# Films with (11-20) faces compared by surface energy and ionisation energy

The following table collects calculated surface energy and ionisation energy for 16 films with (11-20) faces. We obtain them with PBE+D3(BJ) in SIESTA.

| crystal | crystal structure | film | surface energy (J/m²) | ionisation energy (eV) |
|---|---|---|---|---|
| LuCuIN(11-20) | P3m1 | 7.4 Å | 1.00 | 3.7 |
| MgSnN2(11-20) | R3m | 5.1 Å | 1.68 | 4.8 |
| MgCdSeS(11-20) | P3m1 | 16.7 Å | 0.60 | 6.2 |
| GaInSb2(11-20) | P3m1 | 4.5 Å | 0.49 | 4.9 |
| HgCdTe2(11-20) | R3m | 9.2 Å | 0.38 | 5.0 |
| KCaCO3F(11-20) | P-6m2 | 12.7 Å | 0.69 | 5.6 |
| ZnSe(11-20) | wurtzite | 11.9 Å | 0.56 | 5.8 |
| SrCaF4(11-20) | R-3m | 5.9 Å | 0.87 | 5.9 |
| Li3As(11-20) | P6/mmm | 4.5 Å | 0.65 | 3.2 |
| AlInBiSb(11-20) | R3m | 9.2 Å | 0.56 | 4.3 |
| Ag2BrCl(11-20) | R-3m | 7.9 Å | 0.52 | 5.8 |
| ZnHgSeS(11-20) | P3m1 | 8.3 Å | 0.43 | 6.0 |
| CsRbH2(11-20) | R-3m | 8.8 Å | 0.32 | 2.7 |
| AlGaSbAs(11-20) | P3m1 | 4.2 Å | 0.61 | 5.2 |
| In2AsP(11-20) | R3m | 6.4 Å | 0.77 | 4.9 |
| Al2PN(11-20) | R3m | 3.5 Å | 0.82 | 5.8 |

The surface energy ranges from 0.32 J/m² for CsRbH2(11-20) to 1.68 J/m² for MgSnN2(11-20). In this table, the ionisation energy and the surface energy show no clear relation. On average, the surface energy is 1.17 J/m² for the 3 crystals that contain nitrogen and 0.57 J/m² for the rest.